Minimum direct gap and electron affinity of films with (010) faces

The minimum direct gap and electron affinity in this table came from PBE calculations run in GPAW 26.7.0, one for each of the 11 films with (010) faces.

\begin{tabular}{lrrrr}
\hline
crystal & crystal structure & film & minimum direct gap (eV) & electron affinity (eV) \\
\hline
Cs2BrCl(010) & C2/m & 12.8 Å & 3.8 & 1.4 \\
ZnCdHgTe3(010) & Imm2 & 6.9 Å & 1.2 & 3.9 \\
Cd3Te2Se(010) & Imm2 & 6.9 Å & 1.5 & 4.0 \\
SiSn(010) & Amm2 & 10.7 Å, H-capped & 0.2 & 4.0 \\
In4SbAsP2(010) & Cm & 8.7 Å & 0.9 & 4.0 \\
MgTiCu2O4(010) & C2/m & 7.6 Å & 0.5 & 4.1 \\
SiGeO4(010) & Cc & 8.9 Å & 4.1 & 4.3 \\
ZnGeN2(010) & Pna2\_1 & 9.7 Å & 1.6 & 4.4 \\
LiBC5(010) & – & 12 Å, C at the surface & 1.1 & 4.9 \\
HfSn3O8(010) & Cmmm & 6.9 Å & 1.7 & 5.9 \\
GeSnO4(010) & P2\_1/c & 7.0 Å & 1.7 & 6.3 \\
\hline
\end{tabular}

SiGeO4(010) stood out with the largest minimum direct gap of the set, 4.1 eV, and SiSn(010) with the smallest minimum direct gap, 0.2 eV. Here minimum direct gap did not follow electron affinity in either direction in any clear way. Averaged over the 3 crystals that contain germanium, the minimum direct gap came to 2.5 eV, and over the rest to 1.4 eV.